Table: minimum direct gaps for crystals that contain tellurium

Here are the calculated minimum direct gaps for 18 crystals that contain tellurium, obtained with SCAN in VASP 6.6.1. Structure relaxation was done earlier, with PBE. Unlike the other columns, the mean atomic mass follows directly from the formula.

```json
[
  {"crystal": "Pb2TeS", "structure": "P4/mmm", "mean atomic mass (u)": 143.5, "minimum direct gap (eV)": 0.29},
  {"crystal": "HgPbTeS", "structure": "R3m", "mean atomic mass (u)": 141.9, "minimum direct gap (eV)": 0.39},
  {"crystal": "CdTe", "structure": "zinc blende", "mean atomic mass (u)": 120.0, "minimum direct gap (eV)": 0.89},
  {"crystal": "AgTe", "structure": "Pnma", "mean atomic mass (u)": 117.7, "minimum direct gap (eV)": 0.41},
  {"crystal": "Cd6Te5Se", "structure": "P31m", "mean atomic mass (u)": 116.0, "minimum direct gap (eV)": 0.81},
  {"crystal": "ReTeS", "structure": "F-43m", "mean atomic mass (u)": 115.3, "minimum direct gap (eV)": 0.79},
  {"crystal": "FeTe2", "structure": "Pnnm", "mean atomic mass (u)": 103.7, "minimum direct gap (eV)": 0.78},
  {"crystal": "GeTe", "structure": "R3m", "mean atomic mass (u)": 100.1, "minimum direct gap (eV)": 0.71},
  {"crystal": "MgCdTe2", "structure": "R3m", "mean atomic mass (u)": 98.0, "minimum direct gap (eV)": 1.59},
  {"crystal": "ZnCd4Te3S2", "structure": "R3m", "mean atomic mass (u)": 96.2, "minimum direct gap (eV)": 0.39},
  {"crystal": "CsAlTeSe", "structure": "Fmmm", "mean atomic mass (u)": 91.6, "minimum direct gap (eV)": 2.73},
  {"crystal": "GeSnTeS", "structure": "R3m", "mean atomic mass (u)": 87.8, "minimum direct gap (eV)": 0.53},
  {"crystal": "Mn2TeSe", "structure": "P-6m2", "mean atomic mass (u)": 79.1, "minimum direct gap (eV)": 1.10},
  {"crystal": "Mg5Te3Se2", "structure": "C2/m", "mean atomic mass (u)": 66.2, "minimum direct gap (eV)": 1.37},
  {"crystal": "Mg4TeSe3", "structure": "R3m", "mean atomic mass (u)": 57.7, "minimum direct gap (eV)": 2.07},
  {"crystal": "RbSrLaTeO6", "structure": "F-43m", "mean atomic mass (u)": 53.6, "minimum direct gap (eV)": 3.53},
  {"crystal": "Mg6Te2SeS3", "structure": "P31m", "mean atomic mass (u)": 48.0, "minimum direct gap (eV)": 2.49},
  {"crystal": "MoTe2O9", "structure": "Cmmm", "mean atomic mass (u)": 41.3, "minimum direct gap (eV)": 1.45}
]
```

Of the crystals in the table, RbSrLaTeO6 has the largest minimum direct gap, 3.53 eV, and Pb2TeS the smallest minimum direct gap, 0.29 eV. On the whole, the mean atomic mass is lower where the minimum direct gap is larger.

Not every pair follows the tendency. CdTe has a larger minimum direct gap than ZnCd4Te3S2 (0.89 eV against 0.39 eV), yet its mean atomic mass of 120.0 u is higher than the 96.2 u of ZnCd4Te3S2. The mean minimum direct gap is 1.88 eV for the 4 crystals that contain magnesium and 1.06 eV for the remainder.